Calculated maximum atomic spin moment and density of states near the Fermi level of point defects in crystals that contain vanadium

Listed below are 6 point defects in crystals that contain vanadium with their maximum atomic spin moment and density of states near the Fermi level. These are calculated values, obtained with PBE in CP2K. The structures were not relaxed in these calculations but had been relaxed with PBE+D3(BJ) before.

```
crystal   crystal structure                                                                        defect  max. spin moment of an atom (μB)  DOS within 0.4 eV of the Fermi level (states/eV per atom)
VWS4                  P-6m2                                                    Ga-doped, cell of 24 atoms                               1.1                                                        0.3
TaVSe4                P-6m2  V-on-Ta antisite, −0.8% biaxial strain in the (0001) plane, cell of 24 atoms                               1.4                                                        0.5
VWSe2S2                P3m1                                            Se-on-W antisite, cell of 24 atoms                               1.0                                                        0.4
VWMo2Se8              P-6m2                                    Se vacancy (site 2 of 4), cell of 35 atoms                               0.3                                                        0.2
NbVW2S8                Pmm2                                     S vacancy (site 3 of 4), cell of 23 atoms                               1.0                                                        0.4
NbVSe4                P-6m2                                                    Ge-doped, cell of 24 atoms                               1.2                                                        0.6
```

The density of states near the Fermi level is highest for Ge-doped NbVSe4 and lowest for the Se vacancy in VWMo2Se8, at 0.6 states/eV per atom and 0.2 states/eV per atom. Crystals with a higher density of states near the Fermi level tend, on the whole, to have a larger maximum atomic spin moment as well. For the Se-on-W antisite in VWSe2S2 and Ga-doped VWS4 the tendency is reversed. The density of states near the Fermi level is 0.4 states/eV per atom for the Se-on-W antisite in VWSe2S2 and 0.3 states/eV per atom for Ga-doped VWS4, while the maximum atomic spin moment is 1.0 μB and 1.1 μB, so that the maximum atomic spin moment of the Se-on-W antisite in VWSe2S2 is smaller despite its higher density of states near the Fermi level.